## Crystals that contain platinum: calculated effective hole mass, shear modulus and Grüneisen parameter

Listed below are 6 crystals that contain platinum together with their effective hole mass, shear modulus and Grüneisen parameter. These values were obtained from calculations with PBEsol performed in VASP.

| crystal | structure | hole mass (mₑ) | shear modulus (GPa) | Grüneisen parameter at 300 K |
|---|---|---|---|---|
| Y3ScPt4Sb4 | P-43m | 0.1 | 54.62 | 1.8 |
| ScPtSb | half-Heusler | 0.2 | 59.12 | 1.7 |
| HfPtSi | half-Heusler | 0.4 | 71.39 | 1.6 |
| TiPtGe | half-Heusler | 0.6 | 64.11 | 1.6 |
| Ti2NiPtGe2 | P-4m2 | 0.7 | 75.43 | 1.5 |
| PtSnO4 | P2/m | 1.9 | 89.81 | 1.2 |

Among these crystals, PtSnO4 had the smallest Grüneisen parameter (1.2) and Y3ScPt4Sb4 the largest (1.8). Crystals with a higher shear modulus generally had a smaller Grüneisen parameter.